**Crystals that contain arsenic: calculated minimum direct gap and effective electron mass**

We calculated the minimum direct gap and effective electron mass of 12 crystals that contain arsenic with LDA, using FLEUR, and the results are collected in the following table. The crystal structures had previously been relaxed with PBEsol. Unlike the other columns, the mean atomic mass is determined by the formula alone and is not a result of the calculations.

```
crystal,minimum direct gap (eV),electron mass (mₑ),mean atomic mass (u)
Sr2AsBr (R-3m),1.175,0.21,82.52
SrCaAsI (Pmm2),0.933,0.25,82.38
Li4AsH (I4_1/a),1.356,0.30,17.28
AlInAs2 (P-4m2),0.495,0.04,72.91
BAs (wurtzite),2.161,0.32,42.87
Ca3AsN (Pm-3m),0.607,0.23,41.83
Al3As2P (P3m1),2.013,0.32,43.63
Al2AsP (R3m),2.093,0.32,39.96
Al3BAs2P2 (P3m1),0.588,0.16,37.94
Al3AsP2 (P3m1),2.283,0.32,36.30
Al6Sb3As2P (P3m1),0.379,0.22,59.00
Al4As3P (Amm2),1.313,0.30,45.46
```

There is a tendency for the minimum direct gap to increase along with the effective electron mass: crystals with a larger effective electron mass mostly have a larger minimum direct gap. One departure from the trend involves Ca3AsN and Sr2AsBr: Ca3AsN has the larger effective electron mass of the two (0.23 mₑ versus 0.21 mₑ) but the smaller minimum direct gap (0.607 eV versus 1.175 eV). Some of the crystals considered here exist only on paper, and calculations of this type cannot show whether all of them can be made.